## Calculated distance to the site's neighbours and change in volume per atom of point defects in crystals that contain nitrogen

Each row holds one of 10 point defects in crystals that contain nitrogen, together with its distance to the site's neighbours and change in volume per atom. The values come from r2SCAN calculations run in the unnamed code.

| crystal | crystal structure | defect | mean distance to neighbours (Å) | change in volume (%) |
|---|---|---|---|---|
| Ti2CN | R-3m | 25% Se | 2.3790 | 9.95 |
| Sc4In3N7 | C2/m | 16.7% Pb | 2.4204 | 2.14 |
| ScAlIn2N4 | P-42m | Si-doped, cell of 32 atoms | 1.7839 | -0.33 |
| Si3N4 | P6_3/m | 16.7% Pb | 2.0744 | 9.49 |
| TaMoN2 | P-6 | Sn-doped, cell of 36 atoms | 2.2526 | 1.83 |
| Zr4CN3 | Pmmm | Se-doped, cell of 32 atoms | 2.5421 | 3.71 |
| HfNb3Mo2N6 | P3m1 | 4.17% O | 2.2929 | 0.46 |
| HfTi4N5 | R-3m | 20% C | 2.1414 | 1.29 |
| CaPdBN | P4/nmm | S-doped, cell of 32 atoms | 1.8871 | 2.68 |
| HfMoCN | P3m1 | Sn-doped, cell of 36 atoms | 2.4445 | 0.85 |

Between change in volume per atom and distance to the site's neighbours there is no evident trend across the listed crystals.